Point defects in crystals that contain selenium: maximum gap near the Fermi level and maximum atomic spin moment

We calculate the maximum gap near the Fermi level and maximum atomic spin moment of 9 point defects in crystals that contain selenium with HSE06, running VASP, and collect the results in this table. A prior relaxation with PBE+D3(BJ) provides the crystal structures for these calculations.

\begin{tabular}{lrrrr}
\hline
crystal & crystal structure & defect & max. gap near the Fermi level (eV) & max. spin moment of an atom (μB) \\
\hline
SiSe2 & Ibam & 8.33\% B & 1.8 & 0.132 \\
Mo2Se3S & P3m1 & S-on-Mo antisite (next to 3 S and 3 Se), cell of 24 atoms & 0.4 & 0.258 \\
Al4TeSeS2 & P3m1 & Al vacancy (site 2 of 4), cell of 31 atoms & 0.8 & 0.098 \\
W2Se3S & P3m1 & Br-doped, cell of 24 atoms & 0.7 & 0.299 \\
Bi2SeO5 & Aem2 & Sn-doped, cell of 32 atoms & 1.6 & 0.450 \\
MoSeS & P6\_3mc & Bi-doped, cell of 24 atoms & 0.7 & 0.213 \\
WMoSe2S2 & P3m1 & Fe-doped, cell of 24 atoms & 0.3 & 3.006 \\
InSe & R3m & Ge-doped, cell of 28 atoms & 0.3 & 0.128 \\
Al2SeS & P-6m2 & Al-on-S antisite, cell of 72 atoms & 0.5 & 0.057 \\
\hline
\end{tabular}

The maximum atomic spin moment ranges from 0.057 μB for the Al-on-S antisite in Al2SeS to 3.006 μB for Fe-doped WMoSe2S2. The maximum atomic spin moment and the maximum gap near the Fermi level show no clear relation in this table. The mean maximum atomic spin moment is 1.159 μB among the 3 crystals that contain molybdenum and 0.194 μB among the others.